# Crystals that contain zinc: band gap and mean nearest-neighbour distance

The band gap and mean nearest-neighbour distance given here for 11 crystals that contain zinc are calculated values, obtained with PBEsol in GPAW.

| crystal | structure | band gap (eV) | mean nearest-neighbour distance (Å) |
|---|---|---|---|
| Hf2Zn | I4/mmm | 0.000 | 2.87 |
| MgZn2Au | Heusler | 0.000 | 2.72 |
| TiZn | WC type | 0.000 | 2.70 |
| Mn3Zn2Au | Cmmm | 0.000 | 2.65 |
| BaZnAsF | P4/nmm | 0.218 | 2.59 |
| ZnIn2SnP4 | Pmm2 | 0.309 | 2.45 |
| Zn3HgS4 | Cm | 1.156 | 2.35 |
| ZnCl2 | Pna2_1 | 3.997 | 2.26 |
| ZnPb2N2 | I4/mmm | 0.000 | 2.01 |
| Ta2ZnO6 | P4_2/mnm | 2.820 | 1.99 |
| ZnCdB4H16 | Cmm2 | 3.665 | 1.29 |

In most cases, the mean nearest-neighbour distance is smaller where the band gap is larger. One departure is seen for BaZnAsF, whose band gap of 0.218 eV is larger than the 0.000 eV of ZnPb2N2, while its mean nearest-neighbour distance of 2.59 Å is larger than the 2.01 Å of ZnPb2N2. The band gaps given by PBEsol tend to be smaller than measured ones.